### Films with (010) faces compared by work function, surface energy and mean nearest-neighbour distance

The table below gives the work function, surface energy and mean nearest-neighbour distance of 14 films with (010) faces, calculated with PBEsol in the unnamed plane-wave code.

```
crystal,crystal structure,film,work function (eV),surface energy (J/m²),mean nearest-neighbour distance (Å)
AgAu2Pt3(010),Amm2,4.2 Å,5.12,1.84,2.65
ZnP2(010),Pna2_1,7.6 Å,5.11,1.15,2.23
PtTeSe(010),Cm,7.8 Å,4.92,0.93,2.51
WMo(010),Cmmm,6.7 Å,4.87,3.44,2.66
ZrInAgTe3(010),P2_1/m,6.1 Å,4.73,0.49,2.80
CoCu5Pt(010),Cm,3.9 Å,4.73,2.05,2.42
TaWMo3(010),Cm,8.9 Å,4.70,3.19,2.65
Si4Ge6SnPb(010),Cm,18.3 Å,4.67,1.09,2.45
TiNi2Pt2Mo(010),Cm,5.5 Å,4.49,2.52,2.46
VCo2WSi2(010),Pmc2_1,20.4 Å,4.48,3.23,2.32
ScInN2(010),C2/m,4.8 Å,4.14,2.41,2.18
VCrAs2(010),Pmc2_1,6.2 Å,3.37,2.50,2.35
Th2SiGe(010),Pmc2_1,5.9 Å,3.27,1.53,2.79
ZrTiNbN3(010),Imm2,6.6 Å,2.68,1.52,2.11
```

If we sort the table by surface energy, WMo(010) comes out on top with 3.44 J/m² and ZrInAgTe3(010) at the bottom with 0.49 J/m². Knowing the surface energy of a crystal here tells you little about its work function.